### Calculated density of states near the Fermi level and mean nearest-neighbour distance of films with (110) faces

The following table gives calculated values of density of states near the Fermi level and mean nearest-neighbour distance for 15 films with (110) faces. All values were obtained with PBE in VASP 6.6.1.

```json
[
  {"crystal": "HfN(110)", "crystal structure": "rock salt", "film": "6.4 Å", "DOS within 0.2 eV of the Fermi level (states/eV per atom)": 0.4, "mean nearest-neighbour distance (Å)": 2.18},
  {"crystal": "ZrInCN(110)", "crystal structure": "P4/mmm", "film": "9.3 Å", "DOS within 0.2 eV of the Fermi level (states/eV per atom)": 0.2, "mean nearest-neighbour distance (Å)": 2.21},
  {"crystal": "AlNi(110)", "crystal structure": "P2_13", "film": "9.8 Å", "DOS within 0.2 eV of the Fermi level (states/eV per atom)": 0.5, "mean nearest-neighbour distance (Å)": 2.40},
  {"crystal": "AlCo(110)", "crystal structure": "–", "film": "10 Å, Al at the surface", "DOS within 0.2 eV of the Fermi level (states/eV per atom)": 0.6, "mean nearest-neighbour distance (Å)": 2.44},
  {"crystal": "Fe(110)", "crystal structure": "–", "film": "8 Å, Fe at the surface", "DOS within 0.2 eV of the Fermi level (states/eV per atom)": 1.1, "mean nearest-neighbour distance (Å)": 2.45},
  {"crystal": "MoAs(110)", "crystal structure": "Pnma", "film": "8.9 Å", "DOS within 0.2 eV of the Fermi level (states/eV per atom)": 0.7, "mean nearest-neighbour distance (Å)": 2.48},
  {"crystal": "Al2NiRu(110)", "crystal structure": "P4/mmm", "film": "6.4 Å", "DOS within 0.2 eV of the Fermi level (states/eV per atom)": 0.5, "mean nearest-neighbour distance (Å)": 2.52},
  {"crystal": "FeRh(110)", "crystal structure": "CsCl type", "film": "4.3 Å", "DOS within 0.2 eV of the Fermi level (states/eV per atom)": 0.8, "mean nearest-neighbour distance (Å)": 2.52},
  {"crystal": "PdIr(110)", "crystal structure": "P4/mmm", "film": "3.9 Å", "DOS within 0.2 eV of the Fermi level (states/eV per atom)": 1.8, "mean nearest-neighbour distance (Å)": 2.58},
  {"crystal": "Li5Ga6Ru5Ge4(110)", "crystal structure": "–", "film": "11 Å, Ge at the surface", "DOS within 0.2 eV of the Fermi level (states/eV per atom)": 0.5, "mean nearest-neighbour distance (Å)": 2.59},
  {"crystal": "MgNiBi(110)", "crystal structure": "half-Heusler", "film": "6.7 Å", "DOS within 0.2 eV of the Fermi level (states/eV per atom)": 0.7, "mean nearest-neighbour distance (Å)": 2.65},
  {"crystal": "Ti2Zn(110)", "crystal structure": "I4/mmm", "film": "6.4 Å", "DOS within 0.2 eV of the Fermi level (states/eV per atom)": 1.6, "mean nearest-neighbour distance (Å)": 2.70},
  {"crystal": "TiTa(110)", "crystal structure": "CsCl type", "film": "9.3 Å", "DOS within 0.2 eV of the Fermi level (states/eV per atom)": 1.7, "mean nearest-neighbour distance (Å)": 2.72},
  {"crystal": "LaZn(110)", "crystal structure": "CsCl type", "film": "5.3 Å", "DOS within 0.2 eV of the Fermi level (states/eV per atom)": 1.5, "mean nearest-neighbour distance (Å)": 3.08},
  {"crystal": "Na3Y3InTl2Ag3(110)", "crystal structure": "–", "film": "8 Å, Tl at the surface", "DOS within 0.2 eV of the Fermi level (states/eV per atom)": 0.8, "mean nearest-neighbour distance (Å)": 3.11}
]
```

The density of states near the Fermi level is highest for PdIr(110), at 1.8 states/eV per atom, and lowest for ZrInCN(110), at 0.2 states/eV per atom. The density of states near the Fermi level and the mean nearest-neighbour distance rise together in most cases, though not in every pair of crystals. PdIr(110) departs from this trend. Its density of states near the Fermi level is higher than that of Na3Y3InTl2Ag3(110) (1.8 states/eV per atom against 0.8 states/eV per atom), yet its mean nearest-neighbour distance is smaller (2.58 Å against 3.11 Å). The comparison of Fe(110) with Li5Ga6Ru5Ge4(110) likewise departs from the trend. Here Fe(110) exhibits the higher density of states near the Fermi level (1.1 states/eV per atom versus 0.5 states/eV per atom), yet its mean nearest-neighbour distance of 2.45 Å is smaller than the 2.59 Å found for Li5Ga6Ru5Ge4(110).